Quantum ESPRESSO calculations with LDA supplied the band gap and electron affinity of the 13 films with (110) faces tabulated below. The crystal structures had been relaxed with PBE before these calculations.

| crystal | crystal structure | film | band gap (eV) | electron affinity (eV) |
|---|---|---|---|---|
| PbSe(110) | rock salt | 19.8 Å | 0.202 | 4.6 |
| HfC(110) | zinc blende | 7.1 Å | 0.283 | 3.4 |
| InN(110) | zinc blende | 8.9 Å | 0.401 | 5.1 |
| InAs(110) | – | 9 Å, As at the surface | 0.662 | 4.4 |
| InP(110) | zinc blende | 12.6 Å | 0.838 | 4.5 |
| AlB2P3(110) | Cmc2_1 | 5.2 Å | 0.865 | 4.8 |
| SrH2(110) | fluorite | 10.4 Å | 1.061 | 2.3 |
| CdSe(110) | – | 9 Å, Se at the surface | 1.166 | 4.8 |
| SiC(110) | zinc blende | 12.4 Å, H-capped | 1.762 | 3.5 |
| Al3PN2(110) | Cmc2_1 | 5.0 Å | 1.850 | 4.2 |
| MgO(110) | rock salt | 6.0 Å | 1.955 | 3.1 |
| SiO2(110) | I-4 | 12.5 Å | 3.610 | 4.8 |
| TaAlO4(110) | C2/m | 10.9 Å | 3.692 | 3.6 |

In this set, the electron affinity does not follow the band gap in any recognizable way.